### Crystals that contain gallium and their mean nearest-neighbour distance and band gap

We calculated the mean nearest-neighbour distance and band gap of 11 crystals that contain gallium with LDA, using CP2K, and collected the results in the table. The formula alone determines the mean atomic mass, so that column is not a result of the calculations.

\begin{tabular}{lrrrr}
\hline
crystal & structure & mean nearest-neighbour distance (Å) & mean atomic mass (u) & band gap (eV) \\
\hline
GaF3 & ReO3 type & 1.8732 & 31.7 & 4.3 \\
Ga3AlN4 & P3m1 & 1.9126 & 36.5 & 2.4 \\
GaIn2P3 & Imm2 & 2.4048 & 65.4 & 0.7 \\
Ga7InTe3Se5 & P3m1 & 2.4953 & 86.3 & 0.2 \\
Ga8Te3Se3S2 & P3m1 & 2.4497 & 77.6 & 0.2 \\
AlGa3Sb4 & Cm & 2.6220 & 90.4 & 0.2 \\
GaGe11 & Cm & 2.6322 & 72.4 & 0.0 \\
Ga2In4Sb3As3 & P3m1 & 2.6133 & 99.1 & 0.0 \\
Al2Ga3InP3N3 & P31m & 2.0646 & 42.7 & 0.0 \\
LaGa6 & Pm-3m & 2.5253 & 79.6 & 0.0 \\
ZrGa & Pnma & 2.6299 & 80.5 & 0.0 \\
\hline
\end{tabular}

As a rule, the larger the mean nearest-neighbour distance, the higher the mean atomic mass, though not without exceptions. Ga7InTe3Se5 and GaGe11 break the rule: GaGe11 has a larger mean nearest-neighbour distance (2.6322 Å against 2.4953 Å) and still a lower mean atomic mass (72.4 u against 86.3 u). Among these crystals, GaF3 has the smallest mean nearest-neighbour distance (1.8732 Å) and GaGe11 the largest (2.6322 Å).